**Calculated volume per atom, minimum direct gap and density for crystals with the zinc-blende structure**

What follows is a table of 10 crystals with the zinc-blende structure. The volume per atom, minimum direct gap and density in it were calculated at the r2SCAN+D4 level with VASP. Only the mean atomic mass is not a result of the calculations, since it is just the formula weight divided by the number of atoms.

| crystal | volume per atom (Å³) | minimum direct gap (eV) | density (g/cm³) | mean atomic mass (u) |
|---|---|---|---|---|
| KBr | 49.495 | 4.9 | 2.0 | 59.50 |
| MgTe | 33.338 | 3.2 | 3.8 | 75.95 |
| CdSe | 28.587 | 1.0 | 5.6 | 95.69 |
| MgSe | 25.937 | 3.4 | 3.3 | 51.64 |
| InP | 25.473 | 1.1 | 4.8 | 72.90 |
| ZnSe | 22.454 | 1.9 | 5.3 | 72.18 |
| BeTe | 22.424 | 4.0 | 5.1 | 68.31 |
| ZnS | 19.350 | 2.8 | 4.2 | 48.72 |
| BeS | 14.317 | 6.2 | 2.4 | 20.54 |
| AlN | 10.329 | 5.0 | 3.3 | 20.49 |

There is a general tendency for the volume per atom to be larger when the mean atomic mass is higher, but it is a tendency, not a strict rule. For InP and KBr, the mean atomic mass is 72.90 u and 59.50 u, and the volume per atom is 25.473 Å³ and 49.495 Å³. Here the crystal with the higher mean atomic mass has the smaller volume per atom, against the tendency. The volume per atom ranges from 10.329 Å³ for AlN up to 49.495 Å³ for KBr.